Crystals of two elements compared by density of states near the Fermi level and volume per atom

Below are 16 crystals of two elements. For each, density of states near the Fermi level and volume per atom were computed with r2SCAN in VASP 6.6.1.

| crystal | structure | DOS within 0.2 eV of the Fermi level (states/eV per atom) | volume per atom (Å³) |
|---|---|---|---|
| TaRu2 | P6_422 | 1.16 | 15.274 |
| Au4Mo | I4/m | 1.02 | 17.057 |
| RuMo | C2 | 0.92 | 14.640 |
| Co2C | Pnnm | 0.89 | 8.915 |
| V2Cl | C222 | 0.89 | 15.012 |
| Fe2Ni | Cmme | 0.80 | 11.347 |
| Nb3C2 | P6_3/mmc | 0.61 | 13.428 |
| NiSe2 | Pnnm | 0.59 | 17.851 |
| NbSi | Cmcm | 0.51 | 15.316 |
| ZnPt | CsCl type | 0.44 | 14.188 |
| Ga4C | Pm-3m | 0.42 | 15.959 |
| Cd7Ge | P4/mmm | 0.38 | 21.561 |
| NiSn4 | Ccce | 0.38 | 22.672 |
| TlHg3 | Cu3Au type | 0.29 | 27.534 |
| Ca2N | R-3m | 0.27 | 24.112 |
| SiGe | Iba2 | 0.07 | 19.566 |

No crystal in the table exceeds TlHg3 in volume per atom, at 27.534 Å³. None falls below Co2C, at 8.915 Å³. Where the density of states near the Fermi level is higher, the volume per atom is mostly smaller.

Exceptions exist. Take Au4Mo: its density of states near the Fermi level, 1.02 states/eV per atom, is higher than that of ZnPt, 0.44 states/eV per atom. Yet its volume per atom, 17.057 Å³, is larger than that of ZnPt, 14.188 Å³. Of the crystals, 3 contain carbon. Their mean volume per atom is 12.767 Å³, against 18.164 Å³ for the others.